# Table of sulfur vacancies in crystals that contain sulfur with their computed gap between filled and empty levels, outward shift of the neighbours and maximum shift of a host atom

For 9 sulfur vacancies in crystals that contain sulfur we calculated the gap between filled and empty levels, outward shift of the neighbours and maximum shift of a host atom with r2SCAN+D3(BJ) in VASP 6.6.1, and the table collects the results.

| crystal | crystal structure | defect | gap between filled and empty levels (eV) | mean outward shift of neighbours (Å) | max. shift of a host atom (Å) |
|---|---|---|---|---|---|
| Sn4SeS7 | P3m1 | S vacancy (site 3 of 7), cell of 35 atoms | 0.79 | 0.1 | 0.62 |
| HfSnSeS3 | P3m1 | S vacancy (site 1 of 3), cell of 23 atoms | 0.89 | 0.0 | 0.66 |
| Mo4Se5S3 | P3m1 | S vacancy (site 1 of 3), cell of 35 atoms | 0.08 | 0.0 | 0.11 |
| HfSnS4 | P3m1 | S vacancy (site 1 of 4), cell of 23 atoms | 0.85 | 0.0 | 0.65 |
| Mo2TeSeS2 | P3m1 | S vacancy (site 2 of 2), cell of 23 atoms | 0.03 | 0.0 | 0.05 |
| W2MoTeS5 | Cm | S vacancy (site 1 of 5), cell of 26 atoms | 0.44 | 0.0 | 0.08 |
| WMo3Se2S6 | Cm | S vacancy (site 2 of 6), cell of 23 atoms | 0.35 | 0.0 | 0.06 |
| Mo2TeS3 | P3m1 | S vacancy (site 1 of 3), cell of 23 atoms | 0.00 | 0.0 | 0.04 |
| Ga3InS4 | P3m1 | S vacancy (site 4 of 4), cell of 31 atoms | 0.62 | -0.1 | 0.14 |

If you scan the gap between filled and empty levels column, the top value belongs to the S vacancy in HfSnSeS3 with 0.89 eV and the bottom value to the S vacancy in Mo2TeS3 with 0.00 eV. The gap between filled and empty levels and the maximum shift of a host atom mostly go up together here. Where the gap between filled and empty levels is larger, the maximum shift of a host atom is usually larger too. Not every pair fits. For the S vacancy in W2MoTeS5 the gap between filled and empty levels is 0.44 eV and for the S vacancy in Mo4Se5S3 it is 0.08 eV, so the S vacancy in W2MoTeS5 is ahead there. Its maximum shift of a host atom, however, is smaller: 0.08 Å for the S vacancy in W2MoTeS5, 0.11 Å for the S vacancy in Mo4Se5S3.